## The electron affinity and band gap of films that contain aluminium

This table gives calculated values of the electron affinity and band gap for 6 films that contain aluminium. The calculations were carried out with PBE+D3(BJ) in SIESTA. All structures had first been relaxed using LDA, and these calculations start from the relaxed geometries.

```
crystal             crystal structure    film  electron affinity (eV)  band gap (eV)
AlAs(10-10)                  wurtzite  13.8 Å                   3.700           1.53
AlP(10-10)                   wurtzite  10.0 Å                   3.747           1.81
Al3In2As3P2(11-20)                R3m   8.1 Å                   3.991           1.21
Al3GaSbAs3(010)                    Cm  10.2 Å                   4.304           0.64
AlB3As2P2(11-20)                  R3m   6.8 Å                   4.520           0.62
AlGaO3(11-20)                     R3c   7.3 Å                   4.572           2.39
```

Knowing the electron affinity of a crystal in this table does not allow a reliable guess at its band gap. Of all the entries, AlAs(10-10) shows the smallest electron affinity and AlGaO3(11-20) the largest, with values of 3.700 eV and 4.572 eV respectively.